# The substitution energy and change in volume per atom of point defects in crystals that contain tellurium

We consider here 11 point defects in crystals that contain tellurium, whose substitution energy and change in volume per atom were computed with PBE+D3(BJ) in Quantum ESPRESSO 7.5 and are listed in the table that follows.

| crystal | crystal structure | defect | substitution energy (eV) | change in volume (%) |
|---|---|---|---|---|
| Al4TeSeS2 | P3m1 | Ge-doped, cell of 32 atoms | 1.601 | -0.2 |
| Sb2Te2S | P1 | Bi-doped, cell of 30 atoms | -0.222 | 0.7 |
| InTe | P6_3/mmc | Cd-doped, −1.2% biaxial strain in the (0001) plane, cell of 32 atoms | 0.428 | -1.4 |
| BiSbTe2Se | R3m | Pb-doped, cell of 35 atoms | -0.053 | 0.3 |
| GaIn3Te2Se2 | P3m1 | P-doped, cell of 32 atoms | 1.155 | -2.0 |
| Hg3TeS2 | C2 | Br-doped, cell of 24 atoms | 0.248 | 1.0 |
| Bi2TeSe | P3m1 | S-doped, cell of 36 atoms | -0.287 | -1.2 |
| In4Te2SeS | P3m1 | P-doped, cell of 32 atoms | 1.561 | -0.6 |
| BiSb3Te5S | R3m | Se-doped, cell of 40 atoms | -0.175 | -0.7 |
| BiSbTe2S | R3m | P-doped, cell of 35 atoms | 1.538 | -0.8 |
| TeSe | P3_221 | I-doped, +1.6% biaxial strain in the (0001) plane, cell of 24 atoms | 0.400 | 1.4 |

The substitution energy ranges from -0.287 eV for S-doped Bi2TeSe to 1.601 eV for Ge-doped Al4TeSeS2. Knowing the change in volume per atom of a crystal in this set would tell one little about its substitution energy. The 3 crystals that contain indium have a mean substitution energy of 1.048 eV, the remainder one of 0.381 eV. Each defect is treated as neutral, with its energy referred to the pure elements as the source or sink of atoms.